### Work function, band gap and surface energy for a set of films that contain lithium

The table below lists the work function, band gap and surface energy of 9 films that contain lithium, all calculated with PBE in VASP.

<table>
<tr><th>crystal</th><th>crystal structure</th><th>film</th><th>work function (eV)</th><th>band gap (eV)</th><th>surface energy (J/m²)</th></tr>
<tr><td>Li2Zn(11-20)</td><td>R3m</td><td>8.5 Å</td><td>2.64</td><td>0.0</td><td>0.464</td></tr>
<tr><td>Li9Al4(110)</td><td>P-1</td><td>4.3 Å</td><td>2.97</td><td>0.0</td><td>0.769</td></tr>
<tr><td>Li4WO4(101)</td><td>I4/m</td><td>11.7 Å</td><td>3.02</td><td>0.0</td><td>0.223</td></tr>
<tr><td>LiZrTa(10-10)</td><td>P6_3/mmc</td><td>16.5 Å</td><td>3.39</td><td>0.0</td><td>1.255</td></tr>
<tr><td>Li2MgCd(110)</td><td>Heusler</td><td>9.5 Å</td><td>3.49</td><td>0.0</td><td>0.643</td></tr>
<tr><td>LiSn(110)</td><td>P2/m</td><td>5.4 Å</td><td>3.71</td><td>0.0</td><td>0.413</td></tr>
<tr><td>LiPt(11-20)</td><td>WC type</td><td>8.3 Å</td><td>3.84</td><td>0.0</td><td>1.498</td></tr>
<tr><td>Li3Al2(0001)</td><td>R-3m</td><td>18.8 Å</td><td>4.23</td><td>0.0</td><td>1.876</td></tr>
<tr><td>LiCoO2(11-20)</td><td>R-3m</td><td>5.7 Å</td><td>4.40</td><td>0.0</td><td>1.992</td></tr>
</table>

Of the crystals listed, LiCoO2(11-20) has the highest surface energy, 1.992 J/m², and Li4WO4(101) the lowest, 0.223 J/m². If the crystals are compared in pairs, the one with the larger work function mostly has the higher surface energy too. LiSn(110) and Li9Al4(110) show that the rule can fail. The work function is larger for LiSn(110) (3.71 eV) than for Li9Al4(110) (2.97 eV), whereas the surface energy is lower for LiSn(110) (0.413 J/m²) than for Li9Al4(110) (0.769 J/m²).